Calculated Fermi velocity and density of states near the Fermi level of crystals that contain copper

Calculations with PBE in SIESTA 5.4.2 gave the Fermi velocity and density of states near the Fermi level of 11 crystals that contain copper, which are collected in the table below. Relaxation of the crystal structures had been carried out beforehand with PBEsol. Unlike the other columns, the mean atomic mass was taken from the formula rather than calculated.

```
crystal     structure  mean Fermi velocity (×10⁵ m/s)  DOS within 0.2 eV of the Fermi level (states/eV per atom)  mean atomic mass (u)
AlNiCu2          R-3m                           4.174                                                      0.632                 53.19
GaCu3            Pmmm                           9.986                                                      0.295                 65.09
In2Cu       CdI2 type                          11.370                                                      0.324                 97.73
ZrCu           P4/nmm                           4.748                                                      0.589                 77.39
Cu3Pt            Imm2                           6.501                                                      0.388                 96.43
AlCoCu           P3m1                           2.572                                                      0.833                 49.82
TiCu           P4/nmm                           3.931                                                      0.599                 55.71
MnCu3            Pmmm                           4.814                                                      0.541                 61.39
ZnCu3            Pmmm                           9.516                                                      0.297                 64.00
GaCuPt   half-Heusler                           9.254                                                      0.410                109.45
CuAu2Sn          P4mm                           9.793                                                      0.289                144.05
```

Of the crystals in the table, AlCoCu had the highest density of states near the Fermi level, at 0.833 states/eV per atom, and CuAu2Sn the lowest, at 0.289 states/eV per atom. The table showed a tendency for the density of states near the Fermi level to be lower in crystals where the Fermi velocity was higher. Compared with CuAu2Sn, In2Cu had a higher Fermi velocity, 11.370 ×10⁵ m/s against 9.793 ×10⁵ m/s, and yet a higher density of states near the Fermi level, 0.324 states/eV per atom against 0.289 states/eV per atom, contrary to the tendency.